The table lists 9 elemental crystals. For each, the Fermi velocity and density of states near the Fermi level come from AM05 calculations run in Elk. Structure relaxation was done earlier, with PBE.

```
crystal  structure  mean Fermi velocity (×10⁵ m/s)  DOS within 0.2 eV of the Fermi level (states/eV per atom)
Ti             bcc                            2.98                                                        2.3
In             fcc                           13.68                                                        0.5
Zr             hcp                            3.23                                                        1.0
Li             hcp                            7.64                                                        0.5
Al             fcc                           14.26                                                        0.4
Li             bcc                            8.35                                                        0.5
Pt             hcp                            3.59                                                        2.0
Sn           Pm-3m                           13.06                                                        0.6
Bi           Pm-3m                           16.35                                                        0.6
```

The density of states near the Fermi level and the Fermi velocity mostly run opposite: where the density of states near the Fermi level is higher, the Fermi velocity tends to be lower. Compare Bi with Li (hcp): density of states near the Fermi level 0.6 states/eV per atom against 0.5 states/eV per atom, Fermi velocity 16.35 ×10⁵ m/s against 7.64 ×10⁵ m/s. The density of states near the Fermi level of Bi is higher, and still its Fermi velocity is higher. Of the crystals in the table, Ti has the highest density of states near the Fermi level, 2.3 states/eV per atom, and Al the lowest density of states near the Fermi level, 0.4 states/eV per atom.